### Calculated density, volume per atom and band gap in crystals of space group P3m1

Calculations with LDA in CP2K 2026.2 gave density, volume per atom and band gap for 9 crystals of space group P3m1. The table collects the results. The mean atomic mass is not a calculated result. It follows from the formula.

| crystal | density (g/cm³) | mean atomic mass (u) | volume per atom (Å³) | band gap (eV) |
|---|---|---|---|---|
| Al3InN4 | 4.594 | 31 | 11.38 | 1.53 |
| Ga4AsN3 | 6.073 | 49 | 13.53 | 0.00 |
| AlGa2SbN2 | 5.634 | 53 | 15.53 | 0.00 |
| SiSn3C2 | 6.315 | 68 | 17.89 | 0.00 |
| Zn5CdS6 | 4.467 | 53 | 19.57 | 1.51 |
| GaTlS2 | 6.109 | 85 | 22.98 | 0.17 |
| Ga8Te3Se3S2 | 5.146 | 78 | 25.04 | 0.19 |
| MgZn3Te4 | 5.294 | 91 | 28.66 | 1.35 |
| Ga2In4Sb3As3 | 5.712 | 99 | 28.80 | 0.00 |

The table shows a tendency. As the density grows, the band gap mostly falls. One exception is GaTlS2. Its density of 6.109 g/cm³ exceeds the 5.634 g/cm³ of AlGa2SbN2. Its band gap, 0.17 eV, is nevertheless larger than the 0.00 eV of AlGa2SbN2. Averaged over the 5 crystals that contain gallium, the band gap is 0.07 eV. Averaged over the others, it is 1.10 eV.